Crystals that contain sulfur, Young's modulus and elastic constant C44

For 13 crystals that contain sulfur I computed the Young's modulus and elastic constant C44 using PET-OMat-S+D3(BJ) as implemented in UPET. The values are collected below.

```
crystal,Young's modulus (GPa),C44 (GPa)
K2S (antifluorite),23,8
ScCd2CuS4 (I-42m),37,19
Ga2Tl2Se3S (P3m1),38,10
CdHgS2 (P3m1),42,14
Bi2Sb2Se3S3 (R3m),43,19
Li2CdSnS4 (I-42m),43,21
InS (R3m),44,11
Zn6Te2Se3S (P3m1),64,19
HfSnS4 (P-3m1),65,12
Hf2SeS3 (P3m1),70,15
Zn3HgS4 (P3m1),72,25
In4SeC2S (I-4),92,51
CaMg2S3 (P-3m1),123,55
```

As a rule, a higher elastic constant C44 goes with a higher Young's modulus in this table. ScCd2CuS4 does not fit this: its elastic constant C44 is higher than that of InS (19 GPa against 11 GPa), yet its Young's modulus is lower (37 GPa against 44 GPa).

A further exception appears when I compare Li2CdSnS4 with Hf2SeS3. Li2CdSnS4 has the higher elastic constant C44 of the two, 21 GPa against 15 GPa, yet the Young's modulus of Li2CdSnS4 is lower, with 43 GPa against 70 GPa for Hf2SeS3. In this set the elastic constant C44 is lowest for K2S (8 GPa) and highest for CaMg2S3 (55 GPa).